### Table of mean nearest-neighbour distance, density of states near the Fermi level and work function for films with (110) faces

Ran 11 films with (110) faces in the unnamed code with r2SCAN. The table lists the resulting mean nearest-neighbour distance, density of states near the Fermi level and work function.

```json
[
  {"crystal": "LaC2(110)", "crystal structure": "I4/mmm", "film": "11.2 Å", "mean nearest-neighbour distance (Å)": 1.741, "DOS within 0.2 eV of the Fermi level (states/eV per atom)": 0.36, "work function (eV)": 2.231},
  {"crystal": "LiGaAu(110)", "crystal structure": "half-Heusler", "film": "19.1 Å", "mean nearest-neighbour distance (Å)": 2.574, "DOS within 0.2 eV of the Fermi level (states/eV per atom)": 0.39, "work function (eV)": 3.494},
  {"crystal": "Al3NiRu(110)", "crystal structure": "I4mm", "film": "8.6 Å", "mean nearest-neighbour distance (Å)": 2.460, "DOS within 0.2 eV of the Fermi level (states/eV per atom)": 0.40, "work function (eV)": 4.654},
  {"crystal": "TiVC2(110)", "crystal structure": "P4/mmm", "film": "4.2 Å", "mean nearest-neighbour distance (Å)": 2.048, "DOS within 0.2 eV of the Fermi level (states/eV per atom)": 0.41, "work function (eV)": 3.723},
  {"crystal": "WMoN(110)", "crystal structure": "P2/m", "film": "9.9 Å", "mean nearest-neighbour distance (Å)": 2.102, "DOS within 0.2 eV of the Fermi level (states/eV per atom)": 0.53, "work function (eV)": 4.048},
  {"crystal": "Ta10CoNiMo8(110)", "crystal structure": "–", "film": "9 Å, Ni at the surface", "mean nearest-neighbour distance (Å)": 2.669, "DOS within 0.2 eV of the Fermi level (states/eV per atom)": 0.72, "work function (eV)": 4.723},
  {"crystal": "CuSe(110)", "crystal structure": "zinc blende", "film": "7.6 Å", "mean nearest-neighbour distance (Å)": 2.293, "DOS within 0.2 eV of the Fermi level (states/eV per atom)": 0.79, "work function (eV)": 5.737},
  {"crystal": "Ti2TaBi(110)", "crystal structure": "P4/mmm", "film": "9.8 Å", "mean nearest-neighbour distance (Å)": 2.787, "DOS within 0.2 eV of the Fermi level (states/eV per atom)": 0.86, "work function (eV)": 4.219},
  {"crystal": "FeNi(110)", "crystal structure": "P4/mmm", "film": "5.2 Å", "mean nearest-neighbour distance (Å)": 2.475, "DOS within 0.2 eV of the Fermi level (states/eV per atom)": 0.86, "work function (eV)": 4.634},
  {"crystal": "PdPt2(110)", "crystal structure": "I4/mmm", "film": "9.8 Å", "mean nearest-neighbour distance (Å)": 2.735, "DOS within 0.2 eV of the Fermi level (states/eV per atom)": 1.65, "work function (eV)": 5.469},
  {"crystal": "Th(110)", "crystal structure": "fcc", "film": "10.5 Å", "mean nearest-neighbour distance (Å)": 3.480, "DOS within 0.2 eV of the Fermi level (states/eV per atom)": 1.72, "work function (eV)": 2.988}
]
```

Most crystals here follow one pattern. The larger the mean nearest-neighbour distance, the higher the density of states near the Fermi level. A few break it. LiGaAu(110) is an exception with respect to WMoN(110). Its mean nearest-neighbour distance is larger (2.574 Å against 2.102 Å), but its density of states near the Fermi level is lower (0.39 states/eV per atom against 0.53 states/eV per atom). Mean nearest-neighbour distance runs from 1.741 Å for LaC2(110) up to 3.480 Å for Th(110). Similar mean nearest-neighbour distance, different density of states near the Fermi level: Ti2TaBi(110) (2.787 Å, 0.86 states/eV per atom) and PdPt2(110) (2.735 Å, 1.65 states/eV per atom).